### Results for crystals of the Cu3Au type that contain palladium: lattice parameter a, Young's modulus and bulk modulus

We calculate the lattice parameter a, Young's modulus and bulk modulus of 7 crystals of the Cu3Au type that contain palladium with LDA, using GPAW, and collect the results in the table below.

```
crystal  a (Å)  Young's modulus (GPa)  bulk modulus (GPa)
Pd3Ru    3.813                    275                 259
Pd3Sn    3.939                    189                 196
ScPd3    3.902                    203                 187
Pd3Pb    3.999                    158                 177
LuPd3    3.978                    190                 175
YPd3     4.015                    174                 162
LaPd3    4.118                    147                 144
```

The table shows a tendency for the Young's modulus to decrease as the lattice parameter a increases. A case that does not fit is the comparison of LuPd3 (lattice parameter a 3.978 Å, Young's modulus 190 GPa) with Pd3Sn (lattice parameter a 3.939 Å, Young's modulus 189 GPa), where the larger lattice parameter a is accompanied by a higher Young's modulus. Pd3Ru gives the highest Young's modulus, 275 GPa. At the other end, LaPd3 gives 147 GPa. Along the series ScPd3 203 GPa, YPd3 174 GPa, LaPd3 147 GPa, where only one element moves down its group, the Young's modulus falls at each step.